The table below gives the density of states near the Fermi level and maximum atomic spin moment for 6 nitrogen interstitials in crystals that contain iron, all of them calculated with PBE in VASP 6.6.1.

| crystal | crystal structure | defect | DOS within 0.4 eV of the Fermi level (states/eV per atom) | max. spin moment of an atom (μB) |
|---|---|---|---|---|
| Fe | I4/mmm | N interstitial, cell of 33 atoms | 1.3 | 1.8 |
| Fe3Pd | Cu3Au type | N interstitial, cell of 33 atoms | 1.1 | 2.7 |
| FePt3 | P4/mmm | N interstitial, cell of 33 atoms | 1.0 | 3.3 |
| Fe3N | P6_322 | N interstitial, cell of 25 atoms | 0.9 | 2.1 |
| AlFe2Co | P4/mmm | N interstitial, cell of 33 atoms | 0.9 | 2.4 |
| FeCo2MoP2 | P-62m | N interstitial, cell of 37 atoms | 0.8 | 1.8 |

Across this set, the density of states near the Fermi level does not follow the maximum atomic spin moment in any clear way.